Here we look at 13 crystals of space group Fmm2 that contain sulfur. Their density and mean nearest-neighbour distance were calculated with PBEsol, using VASP, and are collected in the table. No calculation is needed for the mean atomic mass, which is determined by the formula alone.

```
crystal       density (g/cm³)  mean nearest-neighbour distance (Å)  mean atomic mass (u)
ZnCu2GeSe2S2             5.11                                 2.30                    61
ZnCu2SnSe2S2             5.27                                 2.33                    67
ZnCu2PbSe2S2             5.93                                 2.35                    78
ZnAg2GeSe2S2             5.31                                 2.36                    72
CdCu2SnSe2S2             5.39                                 2.37                    73
Mg3ZnSe2S2               3.20                                 2.42                    45
BaAg2GeSe2S2             5.54                                 2.48                    81
Mg2ZnHgTe2S2             4.89                                 2.49                    79
CdAg2SnSe2S2             5.46                                 2.50                    84
Ga2In2Se3S               5.52                                 2.55                    80
Pb2Se3S                  7.45                                 2.58                   114
Na2HgSnTe2S2             4.46                                 2.60                    86
In4Te2SeS                6.03                                 2.83                   103
```

The mean nearest-neighbour distance ranges from 2.30 Å for ZnCu2GeSe2S2 up to 2.83 Å for In4Te2SeS. Crystals with a larger mean nearest-neighbour distance mostly have a higher mean atomic mass as well. A case that runs against it is Mg3ZnSe2S2, whose mean nearest-neighbour distance of 2.42 Å exceeds the 2.35 Å of ZnCu2PbSe2S2, while its mean atomic mass of 45 u is lower than the value for ZnCu2PbSe2S2, 78 u.